# Rhodium-doped crystals: change in volume per atom and distance to the site's neighbours

Using the unnamed code with r2SCAN+SOC, we computed the change in volume per atom and distance to the site's neighbours of 7 rhodium-doped crystals. The table gives the values.

```
crystal,crystal structure,defect,change in volume (%),mean distance to neighbours (Å)
TaC,rock salt,"Rh-doped, cell of 32 atoms",-0.2,2.2342
Au,fcc,"Rh-doped, cell of 27 atoms",-0.8,2.8742
Ga2O3,C2/m,"Rh-doped, cell of 30 atoms",0.8,2.0435
Au5Sn,R32,"Rh-doped, cell of 24 atoms",-2.1,2.8780
WSi2,I4/mmm,"Rh-doped, cell of 48 atoms",0.6,2.6167
InN,wurtzite,"Rh-doped, cell of 36 atoms",-0.5,2.0032
Ag,fcc,"Rh-doped, cell of 27 atoms",-0.8,2.8665
```

The largest change in volume per atom in the table was found for Rh-doped Ga2O3, at 0.8 %. The smallest change in volume per atom was that of Rh-doped Au5Sn, at −2.1 %. In most cases, the crystals with the larger change in volume per atom showed the smaller distance to the site's neighbours. Comparing Rh-doped WSi2 with Rh-doped InN gave an exception. Rh-doped WSi2 had a larger change in volume per atom, 0.6 % against −0.5 %, and still a distance to the site's neighbours that was larger, 2.6167 Å against 2.0032 Å.